**Computed values of mean nearest-neighbour distance, transverse speed of sound and minimum optical phonon frequency for crystals of space group C2/m that contain oxygen**

Listed below are 15 crystals of space group C2/m that contain oxygen with their mean nearest-neighbour distance, transverse speed of sound and minimum optical phonon frequency, as computed with rigid-ion Morse in LAMMPS 22 Jul 2025. Values of the mean atomic mass were not calculated but follow from the composition stated in the formula.

| crystal | mean nearest-neighbour distance (Å) | transverse speed of sound (km/s) | mean atomic mass (u) | min. optical phonon at Γ (cm⁻¹) |
|---|---|---|---|---|
| Si3GeO8 | 1.83 | 5.668 | 23.74 | 188.7 |
| ZrSi2GeO8 | 1.82 | 5.182 | 29.00 | -229.9 |
| SiGe2SnO8 | 1.87 | 4.870 | 35.00 | 144.0 |
| Al4GeO8 | 1.76 | 4.870 | 23.73 | 175.7 |
| Mg3Zn2O5 | 2.10 | 4.571 | 28.37 | 147.4 |
| Al4SnO8 | 1.79 | 4.415 | 27.28 | 153.5 |
| LiAlCo2O4 | 1.97 | 4.341 | 26.97 | 131.3 |
| Mg4ZrGeO8 | 1.96 | 3.979 | 27.79 | 156.6 |
| SrCa4O5 | 2.39 | 3.939 | 32.79 | 121.7 |
| Ca2Ge3O8 | 1.92 | 3.562 | 32.77 | 102.2 |
| Mg2Ge3O8 | 1.87 | 3.504 | 30.35 | 165.0 |
| Li2TiCoO4 | 2.00 | 3.272 | 23.08 | 158.5 |
| Sr4GeSnO8 | 2.11 | 3.246 | 47.84 | 97.3 |
| Ba4ZrSnO8 | 2.25 | 2.862 | 63.37 | 82.4 |
| Ba4TiSnO8 | 2.21 | 2.724 | 60.28 | 90.7 |

Of the crystals listed, Si3GeO8 has the highest transverse speed of sound (5.668 km/s) and Ba4TiSnO8 the lowest (2.724 km/s). Crystals with a larger mean nearest-neighbour distance generally have a lower transverse speed of sound. Contrary to this tendency, the transverse speed of sound of Mg3Zn2O5 (4.571 km/s) is higher than that of Mg2Ge3O8 (3.504 km/s), even though the mean nearest-neighbour distance of Mg3Zn2O5 (2.10 Å) is larger than that of Mg2Ge3O8 (1.87 Å). The tendency is also not followed by SrCa4O5 relative to Li2TiCoO4: with a larger mean nearest-neighbour distance (2.39 Å as opposed to 2.00 Å), SrCa4O5 has a higher transverse speed of sound (3.939 km/s as opposed to 3.272 km/s). Among the crystals, the 3 that contain silicon average 5.240 km/s in transverse speed of sound, against 3.774 km/s for the remainder. Mg3Zn2O5 and Sr4GeSnO8 differ little in mean nearest-neighbour distance, 2.10 Å compared with 2.11 Å, but considerably in transverse speed of sound, 4.571 km/s compared with 3.246 km/s. Imaginary phonon frequencies are listed in the table as negative numbers. Their presence shows that the structure, as given, is not stable.